## Point defects in crystals that contain silicon compared by distance to the site's neighbours and change in volume per atom

The following table brings together 19 point defects in crystals that contain silicon, with distance to the site's neighbours and change in volume per atom for each, as calculated with PET-OMat-S in the program UPET 0.3.1.

| crystal | crystal structure | defect | mean distance to neighbours (Å) | change in volume (%) |
|---|---|---|---|---|
| Si2Ge3Sn | C222 | Bi-doped, cell of 24 atoms | 2.7671 | 4.234 |
| CoSi2 | fluorite | Cd-doped, cell of 48 atoms | 2.6181 | 3.141 |
| SiO2 | I4_1/amd | 25% N | 1.8234 | 3.073 |
| Ti4Ni4Si3Ge | Pm | 12.5% Ag | 2.7264 | 2.544 |
| CoSi | CsCl type | 6.25% Pt | 2.5328 | 2.350 |
| CoNiSi4 | R-3m | Zn-doped, cell of 24 atoms | 2.5652 | 1.302 |
| SiGeO4 | Cmmm | 12.5% N, +1% biaxial strain in the (001) plane | 1.8827 | 1.064 |
| Ta3NiSi4 | Pm | 6.25% As | 2.6304 | 1.053 |
| ZrHfTi2Si8 | Cm | As-doped, cell of 24 atoms | 2.5991 | 1.023 |
| Co3RuSi4 | R3 | 12.5% Al | 2.6236 | 0.909 |
| SiGe5N8 | Pm | O-doped, cell of 28 atoms | 1.9383 | 0.646 |
| MgSiO3 | C2/c | 4.17% N | 1.6892 | 0.555 |
| Ti3TaSi4 | Pmmm | Ag-doped, cell of 32 atoms | 2.8704 | 0.518 |
| SiGe3 | P3m1 | Mn-doped, cell of 36 atoms | 2.4463 | 0.468 |
| Si3Ge | P-3m1 | Ga-doped, cell of 32 atoms | 2.3948 | 0.287 |
| Zr5Si2C3 | R-3m | As-doped, cell of 30 atoms | 2.8381 | 0.072 |
| Si2Ge | Cm | As-doped, cell of 24 atoms | 2.4714 | 0.051 |
| TiPtSi | half-Heusler | 12.5% Mn | 2.5750 | -0.121 |
| NbSiC2 | R3m | N-doped, cell of 28 atoms | 2.0274 | -0.635 |

At one end of the range stands Bi-doped Si2Ge3Sn, whose change in volume per atom of 4.234 % is the largest here. At the other end is N-doped NbSiC2, with -0.635 %. Comparing the distance to the site's neighbours with the change in volume per atom reveals no obvious pattern among these crystals. Cd-doped CoSi2 and TiPtSi with 12.5% Mn are almost identical in distance to the site's neighbours, at 2.6181 Å and 2.5750 Å, yet their change in volume per atom differs clearly: 3.141 % against -0.121 %.